# Crystals that contain rhodium: computed maximum atomic spin moment and formation energy

Calculations with PBEsol in Quantum ESPRESSO were carried out for 11 crystals that contain rhodium, and the resulting maximum atomic spin moment and formation energy are collected in the table. Unlike the other columns, the mean atomic mass is taken from the formula rather than from the calculations.

```
crystal              mean atomic mass (u)  max. spin moment of an atom (μB)  formation energy (eV/atom)
Ca2RhO4 (Cmce)                         35                               0.4                      −2.111
CoRh2O4 (spinel)                       47                               2.2                      −0.739
Mn4Fe7RhSi4 (P-43m)                    52                               2.5                      −0.396
AlCo2Rh (R-3m)                         62                               1.3                      −0.052
AlFePdRh (Pmmm)                        73                               3.0                      −0.474
NiCuRh (P3m1)                          75                               0.7                       0.073
Co2NiRh3 (R32)                         81                               2.0                       0.066
CoRh (Fd-3m)                           81                               1.9                       0.078
Co4Rh3Ru5 (C2)                         87                               1.4                       0.079
Rh3Ru5 (Im-3m)                        102                               0.5                       0.579
NiPtRh2 (P3m1)                        115                               0.7                       0.059
```

Of all entries, Rh3Ru5 has the highest formation energy, at 0.579 eV/atom, while Ca2RhO4 has the lowest formation energy, at −2.111 eV/atom. A higher mean atomic mass mostly goes together with a higher formation energy in this table. Exceptions exist, such as NiPtRh2 compared with CoRh. The mean atomic mass of NiPtRh2 (115 u) is higher than that of CoRh (81 u), but its formation energy (0.059 eV/atom) is lower than 0.078 eV/atom.